Crystals that contain aluminium: shear modulus, bulk modulus and mean nearest-neighbour distance

Calculated values of shear modulus, bulk modulus and mean nearest-neighbour distance follow for 17 crystals that contain aluminium. Method: PET-OMat-S. Program: UPET 0.3.1.

```
crystal     structure  shear modulus (GPa)  bulk modulus (GPa)  mean nearest-neighbour distance (Å)
AlSb2P3         I-4m2                   11               52.52                                2.536
Al4NiAu          Cccm                   25              108.32                                2.559
Al2SbAs         P-4m2                   33               57.41                                2.559
Al3Ga2As5         R3m                   40               63.73                                2.485
TiAlBi2O6          R3                   43              109.43                                2.017
LaCeAl2Si2       Imm2                   52               76.47                                2.700
Al2GaB3As6         Cm                   61               87.33                                2.199
Zr4ZnAlC2       P-6m2                   64              107.68                                2.482
TiAlNi6          Pmm2                   66              182.33                                2.501
NbAl3Mo4       P4/mmm                   68              162.68                                2.654
ZrTaAl4Co6       Pmm2                   69              162.47                                2.539
Ta3AlRu2       P4/mmm                   80              188.56                                2.760
Hf8AlGe3         P422                   82              127.38                                2.774
TiAl4Co6Mo     I4/mmm                   94              183.46                                2.484
Al3PtRu2         Cmmm                  106              194.55                                2.585
Ta4AlGeC2       P-6m2                  108              195.28                                2.341
YSc2AlN4       I4/mmm                  131              185.18                                2.157
```

The mean nearest-neighbour distance of Hf8AlGe3 is the largest in the set (2.774 Å). The mean nearest-neighbour distance of TiAlBi2O6 is the smallest (2.017 Å). Knowing the shear modulus of a crystal in this table does not help predict its mean nearest-neighbour distance.